# Minimum direct gap and effective electron mass of crystals of space group R3, calculated

We calculated minimum direct gap and effective electron mass for 14 crystals of space group R3. The runs used r2SCAN in GPAW 26.7.0. Results are in the table. Before these calculations, the structures were relaxed with PBEsol. The calculations do not give the mean atomic mass. The formula fixes it.

| crystal | mean atomic mass (u) | minimum direct gap (eV) | electron mass (mₑ) |
|---|---|---|---|
| LiTa2AuO6 | 66.2 | 2.0 | 1.071 |
| Li2NbBiO6 | 41.2 | 2.1 | 0.689 |
| Li2BiSbO6 | 44.1 | 1.7 | 0.502 |
| ScAl2GaO6 | 26.5 | 5.2 | 0.486 |
| Na2NbBiO6 | 44.4 | 2.0 | 0.434 |
| Lu2AlGaO6 | 54.3 | 4.2 | 0.414 |
| MgZnSi2O6 | 24.2 | 5.6 | 0.399 |
| ScAlGa2O6 | 30.7 | 4.5 | 0.391 |
| YAlGa2O6 | 35.1 | 4.2 | 0.357 |
| MgZnGe2O6 | 33.1 | 3.8 | 0.296 |
| MgZnSn2O6 | 42.3 | 2.8 | 0.268 |
| AlGa2InO6 | 37.7 | 3.5 | 0.267 |
| AlGaIn2O6 | 42.2 | 3.0 | 0.249 |
| AlGa2N3 | 34.7 | 3.2 | 0.235 |

The trend is negative. Crystals whose minimum direct gap is larger usually show a lower mean atomic mass. The trend fails for Lu2AlGaO6 and Li2NbBiO6. Of the two, Lu2AlGaO6 has the larger minimum direct gap, at 4.2 eV against 2.1 eV. Yet its mean atomic mass of 54.3 u is higher than the 41.2 u of Li2NbBiO6. The minimum direct gap of MgZnSi2O6 is the largest in the set (5.6 eV). The minimum direct gap of Li2BiSbO6 is the smallest (1.7 eV).